## Crystals of space group P6_3/mcm: computed lattice parameter c and elastic constant C13

In the following table, 7 crystals of space group P6_3/mcm are compared by their lattice parameter c and elastic constant C13, each value calculated with r2SCAN in the unnamed code.

| crystal | c (Å) | C13 (GPa) |
|---|---|---|
| Lu5Sn3 | 6.3601 | 30.10 |
| Ba3P | 8.0953 | 3.23 |
| Ba3N | 7.0332 | 3.46 |
| Th5Sn3 | 6.4817 | 33.84 |
| Ba3C | 7.3197 | 0.32 |
| Zr5Sn3 | 5.7998 | 45.26 |
| Ba3O | 6.9112 | 8.29 |

On the whole, a larger lattice parameter c goes with a lower elastic constant C13 in this table. Against this trend, Ba3P has a larger lattice parameter c than Ba3C (8.0953 Å and 7.3197 Å), but an elastic constant C13 that is higher, 3.23 GPa as opposed to 0.32 GPa. Taken on their own, the 3 crystals that contain tin give a mean lattice parameter c of 6.2139 Å, against 7.3399 Å for the rest. Ba3P has the largest lattice parameter c in the table, 8.0953 Å, and Zr5Sn3 the smallest lattice parameter c, 5.7998 Å.